This table covers 11 crystals that contain oxygen. It shows mean nearest-neighbour distance and density. These were computed with PET-OMat-S, using UPET. Unlike the other columns, the mean atomic mass is not computed. The formula gives it.

| crystal | mean atomic mass (u) | mean nearest-neighbour distance (Å) | density (g/cm³) |
|---|---|---|---|
| SiO2 (P6_322) | 20 | 1.620 | 2.06 |
| KCO2 (Pbam) | 21 | 1.670 | 2.29 |
| AlPO4 (P3_121) | 20 | 1.575 | 2.47 |
| SrTi2B2O7 (R32) | 26 | 1.595 | 2.71 |
| ZrGeO4 (I-4m2) | 38 | 1.953 | 4.92 |
| ZrTiO4 (I4_1/a) | 34 | 1.909 | 5.11 |
| RuWMoO9 (P4mm) | 44 | 1.894 | 5.25 |
| TaNb3N4O4 (P1) | 48 | 2.039 | 7.25 |
| NaAuO2 (C2/m) | 63 | 2.136 | 7.41 |
| ZrHf2TiO8 (R3m) | 52 | 2.144 | 8.15 |
| LuAlO3 (Imma) | 50 | 1.958 | 8.21 |

ZrHf2TiO8 has the largest mean nearest-neighbour distance, at 2.144 Å. AlPO4 has the smallest, at 1.575 Å. Crystals with a larger mean nearest-neighbour distance mostly have a higher mean atomic mass as well. SiO2 and SrTi2B2O7 are one exception. The mean nearest-neighbour distance of SiO2 is larger (1.620 Å against 1.595 Å). But its mean atomic mass is lower (20 u against 26 u).

Not all of these crystals need to exist in practice. Calculations like these do not settle that, and some are only on paper.